# Calculated density of states near the Fermi level, band gap and mean nearest-neighbour distance of sheets that contain selenium

Below are 11 sheets that contain selenium. For each one the density of states near the Fermi level, band gap and mean nearest-neighbour distance were calculated with PBE, using the unnamed code.

```
crystal       DOS within 0.2 eV of the Fermi level (states/eV per atom)  band gap (eV)  mean nearest-neighbour distance (Å)
NbSeS                                                               0.9          0.000                                 2.53
TaSeS                                                               0.8          0.000                                 2.52
ReSeS                                                               0.7          0.000                                 2.45
TiTaMo2Se8                                                          0.6          0.000                                 2.55
NbMoSeS3                                                            0.5          0.000                                 2.45
NbWSeS3                                                             0.4          0.000                                 2.45
MoSnSe3S                                                            0.4          0.000                                 2.53
SnTeSe                                                              0.4          0.000                                 2.84
TaFeSe4                                                             0.3          0.000                                 2.46
HfSn2Te3SeS2                                                        0.2          0.000                                 2.68
Ge2Se3S                                                             0.2          0.000                                 2.52
```

The mean nearest-neighbour distance of ReSeS is 2.45 Å, close to the 2.46 Å of TaFeSe4. The density of states near the Fermi level, however, is 0.7 states/eV per atom for ReSeS and 0.3 states/eV per atom for TaFeSe4. Sort the crystals by mean nearest-neighbour distance. The density of states near the Fermi level then rises and falls without a clear trend.